The table below lists the mean nearest-neighbour distance and minimum direct gap of 9 crystals that contain nitrogen, all calculated with RPBE in VASP.

\begin{tabular}{lrr}
\hline
crystal & mean nearest-neighbour distance (Å) & minimum direct gap (eV) \\
\hline
ScAlN2 (P4/nmm) & 2.029 & 0.4 \\
Sc3In2N5 (I4/mmm) & 2.269 & 0.5 \\
Sc5InN6 (P2/m) & 2.267 & 0.6 \\
YScAl2N4 (R3m) & 2.196 & 1.3 \\
ScAl2InN4 (R3m) & 2.165 & 2.4 \\
Al5InN6 (P31m) & 1.930 & 2.9 \\
Si2GeN4 (I-42d) & 1.779 & 3.0 \\
ZrSi2N4 (I-42d) & 1.807 & 3.1 \\
Si2N2O (Cmc2\_1) & 1.684 & 5.0 \\
\hline
\end{tabular}

Crystals with a larger mean nearest-neighbour distance mostly have a smaller minimum direct gap, although this is a tendency rather than a strict rule. Sc5InN6 and ScAlN2 go against this. The mean nearest-neighbour distance is larger for Sc5InN6 (2.267 Å) than for ScAlN2 (2.029 Å), whereas the minimum direct gap of Sc5InN6, 0.6 eV, is larger than that of ScAlN2, 0.4 eV.